Table of Poisson's ratio, longitudinal speed of sound and lattice parameter a for crystals of space group Pm-3

For each of 12 crystals of space group Pm-3, the table gives the Poisson's ratio, longitudinal speed of sound and lattice parameter a as calculated with PBEsol in VASP.

<table>
<tr><th>crystal</th><th>Poisson's ratio</th><th>longitudinal speed of sound (km/s)</th><th>a (Å)</th></tr>
<tr><td>Nb6SiPb</td><td>0.32</td><td>5.49</td><td>5.19</td></tr>
<tr><td>AlPtMo6</td><td>0.29</td><td>6.33</td><td>4.94</td></tr>
<tr><td>Cr6InSi</td><td>0.27</td><td>6.94</td><td>4.61</td></tr>
<tr><td>IrMo7</td><td>0.31</td><td>6.28</td><td>4.97</td></tr>
<tr><td>Nb6IrSn</td><td>0.32</td><td>5.54</td><td>5.18</td></tr>
<tr><td>Nb6SnSb</td><td>0.33</td><td>5.47</td><td>5.25</td></tr>
<tr><td>Cr6CdGe</td><td>0.29</td><td>6.48</td><td>4.63</td></tr>
<tr><td>Ta6SiGe</td><td>0.34</td><td>4.54</td><td>5.10</td></tr>
<tr><td>Nb6AlIr</td><td>0.30</td><td>5.89</td><td>5.12</td></tr>
<tr><td>V6CoRh</td><td>0.29</td><td>7.09</td><td>4.66</td></tr>
<tr><td>Mo6SiGe</td><td>0.28</td><td>6.78</td><td>4.89</td></tr>
<tr><td>Ta7Ir</td><td>0.32</td><td>4.54</td><td>5.18</td></tr>
</table>

The longitudinal speeds of sound and Poisson's ratios broadly run in opposite directions: crystals with a higher longitudinal speed of sound mostly show a lower Poisson's ratio. The tendency does not hold for V6CoRh and Mo6SiGe. Here the crystal with the higher longitudinal speed of sound, V6CoRh (7.09 km/s against 6.78 km/s), has the higher Poisson's ratio (0.29 against 0.28).